All values in the following table come from PET-MAD-S 1.6 calculations in UPET and give the outward shift of the neighbours and maximum shift of a host atom of 10 point defects in crystals that contain lutetium.

```
crystal      crystal structure                                                              defect  mean outward shift of neighbours (Å)  max. shift of a host atom (Å)
LaLu2Ga4In5               Pmm2                   La-on-In antisite (site 5 of 5), cell of 24 atoms                                  0.07                          0.825
LuInAu2                Heusler                                        Lu vacancy, cell of 31 atoms                                 -0.32                          0.324
Lu2CdS4                 spinel                                  S-on-Cd antisite, cell of 28 atoms                                  0.01                          0.269
LuMg                 CsCl type                                        Lu vacancy, cell of 31 atoms                                 -0.22                          0.217
LuMgGa3In3               P-4m2                                        Mg vacancy, cell of 31 atoms                                 -0.08                          0.212
LuNiSb            half-Heusler                                        Ni vacancy, cell of 23 atoms                                 -0.03                          0.135
LuPtBi            half-Heusler                                        Lu vacancy, cell of 23 atoms                                  0.10                          0.105
LuRu2Si2                I4/mmm                                 Ru-on-Lu antisite, cell of 25 atoms                                 -0.01                          0.082
ThLuAl6                  P-6m2                         Al vacancy (12-fold site), cell of 23 atoms                                 -0.01                          0.076
LuH2                    I4/mmm  H vacancy, −2% biaxial strain in the (001) plane, cell of 23 atoms                                 -0.02                          0.021
```

No clear trend links the outward shift of the neighbours to the maximum shift of a host atom in the data shown here.